# How films that contain sulfur compare: electron affinity, minimum direct gap and ionisation energy

We calculated the electron affinity, minimum direct gap and ionisation energy of 9 films that contain sulfur. The method was PBEsol+D3(BJ), and the program was SIESTA. The results fill the table below. These calculations start from structures that were already relaxed with PBE.

\begin{tabular}{lrrrrr}
\hline
crystal & crystal structure & film & electron affinity (eV) & minimum direct gap (eV) & ionisation energy (eV) \\
\hline
Mg2SeS(11-20) & R3m & 4.1 Å & 3.10 & 3.00 & 6.08 \\
Zn3HgS4(010) & Cm & 3.9 Å & 3.17 & 2.94 & 6.10 \\
ZnS(11-20) & R3m & 7.7 Å & 3.23 & 2.85 & 6.09 \\
MgZn3Se2S2(11-20) & P3m1 & 6.0 Å & 3.39 & 2.65 & 6.04 \\
Zn3Se2S(11-20) & P3m1 & 8.0 Å & 3.74 & 2.24 & 5.98 \\
LaSO(110) & Cmce & 5.4 Å & 1.72 & 2.20 & 3.87 \\
BaAg2SnS4(001) & I222 & 4.2 Å & 3.74 & 1.96 & 5.69 \\
Zn5TeSeS3(100) & Imm2 & 8.0 Å & 3.48 & 1.65 & 5.13 \\
In2SeS2(100) & C2 & 9.9 Å & 5.02 & 0.95 & 5.95 \\
\hline
\end{tabular}

In2SeS2(100) has the largest electron affinity in the table, at 5.02 eV. LaSO(110) has the smallest, at 1.72 eV. The electron affinity and the minimum direct gap tend to move in opposite directions. Where the electron affinity is larger, the minimum direct gap is usually smaller. The tendency does not hold for ZnS(11-20) and LaSO(110). With 3.23 eV against 1.72 eV, ZnS(11-20) has the larger electron affinity, but with 2.85 eV against 2.20 eV, its minimum direct gap is larger. The 5 crystals that contain selenium have a mean electron affinity of 3.75 eV. The others average 2.96 eV.